Listed below are 8 crystals that contain mercury with their Young's modulus and formation energy. These are calculated values, obtained with SevenNet-0 in SevenNet.

```
crystal            Young's modulus (GPa)  formation energy (eV/atom)
Zn3HgSe2S2 (P3m1)                  53.58                     -0.5857
Nb3Hg (Pm-3n)                     120.22                      0.1424
Zn5HgTe6 (Cm)                      38.61                     -0.4390
HgS (zinc blende)                  23.59                     -0.1296
HgSn3Te3Se (Amm2)                  32.48                     -0.2870
ZnBeHg2Te4 (Pmm2)                  33.48                     -0.2891
ZnCdHg2Te4 (Pmm2)                  29.32                     -0.3303
Hg4TeSe3 (P3m1)                    20.98                     -0.1985
```

In the table, Nb3Hg has the highest Young's modulus and Hg4TeSe3 the lowest Young's modulus, with values of 120.22 GPa and 20.98 GPa respectively. There is no evident connection between the formation energy and the Young's modulus among these crystals. The mean Young's modulus is 30.97 GPa for the 5 crystals that contain tellurium, against 65.80 GPa for the rest.